A comparison of change in volume per atom, maximum gap near the Fermi level and distance to the site's neighbours across point defects in crystals that contain silicon

This table summarizes calculated values of change in volume per atom, maximum gap near the Fermi level and distance to the site's neighbours for 13 point defects in crystals that contain silicon. Each value comes from PBE, as implemented in Quantum ESPRESSO.

```
crystal	crystal structure	defect	change in volume (%)	max. gap near the Fermi level (eV)	mean distance to neighbours (Å)
Si4GeC5	Cm	As-doped, cell of 30 atoms	4.9	1.204	2.253
SiGe3O8	Cmmm	Sb-doped, cell of 48 atoms	4.4	1.256	2.011
SiGeN2O	Cm	Cl-doped, cell of 30 atoms	3.1	2.714	2.336
SiGeO4	Cc	16.7% Al	2.5	3.912	1.751
TiSiO4	Cmmm	12.5% F	2.2	1.602	2.085
Si3Ge3N8	R-3m	Al-doped, cell of 28 atoms	1.8	1.845	1.891
SiC	P3m1	5% B	1.1	1.175	1.953
SiGe5N8	Pm	Ga-doped, cell of 28 atoms	1.0	2.302	1.889
RuSi	P2_13	As-doped, cell of 32 atoms	1.0	0.268	2.771
Si2Ge	P3m1	Al-doped, cell of 24 atoms	0.6	0.396	2.439
Si5Ge	P3m1	As-doped, cell of 36 atoms	0.3	0.281	2.442
TiSiN2O	Cm	16.7% F	0.1	2.067	1.936
HfSi2SnO8	I-4m2	25% B	-1.9	2.198	1.496
```

- Crystals with a larger maximum gap near the Fermi level tend to have a smaller distance to the site's neighbours.
- Among the departures from this tendency is Cl-doped SiGeN2O. Its maximum gap near the Fermi level of 2.714 eV exceeds the 1.845 eV of Al-doped Si3Ge3N8, whereas its distance to the site's neighbours (2.336 Å) is larger than the 1.891 Å found for Al-doped Si3Ge3N8.
- The distance to the site's neighbours ranges from 1.496 Å for HfSi2SnO8 with 25% B to 2.771 Å for As-doped RuSi.